The table lists volume per atom and formation energy for 17 crystals that contain germanium, calculated with r2SCAN+D3(BJ) in the unnamed plane-wave code.

```
crystal     structure  volume per atom (Å³)  formation energy (eV/atom)
WGe2           I4/mmm                 14.84                        0.07
Zn2SiGeSb4        I-4                 27.49                       -0.01
WSiGe            Cmme                 14.03                       -0.13
Ga4GeSb2Te      I-42m                 27.26                       -0.22
Ag2HgGeSe4      I-42m                 26.12                       -0.22
Zn2GeSnN4          Pc                 12.25                       -0.25
Zn2SiGeSe6         R3                 21.85                       -0.39
ZrTiSi3Ge          C2                 15.49                       -0.52
VGeS4          I4_1md                 18.65                       -0.56
ThPt2Ge2       P4/nmm                 18.79                       -1.00
Sr2SiGeN4         I-4                 13.53                       -1.09
In2CdGeO6       P-6m2                 12.91                       -1.52
SiGe3O8          C2/m                  8.84                       -2.12
Si3GeO8          C2/m                  8.09                       -2.66
ZrHfSiGeO8         Pm                 10.97                       -2.97
ZrHfTiGeO8         P2                 12.43                       -3.11
Hf2SiGeO8       I-4m2                 11.13                       -3.16
```

In most cases a larger volume per atom comes with a higher formation energy. Not every pair follows this. For Zn2SiGeSe6 the volume per atom is 21.85 Å³, for WGe2 it is 14.84 Å³, yet the formation energy of Zn2SiGeSe6, at -0.39 eV/atom, is lower than the 0.07 eV/atom of WGe2.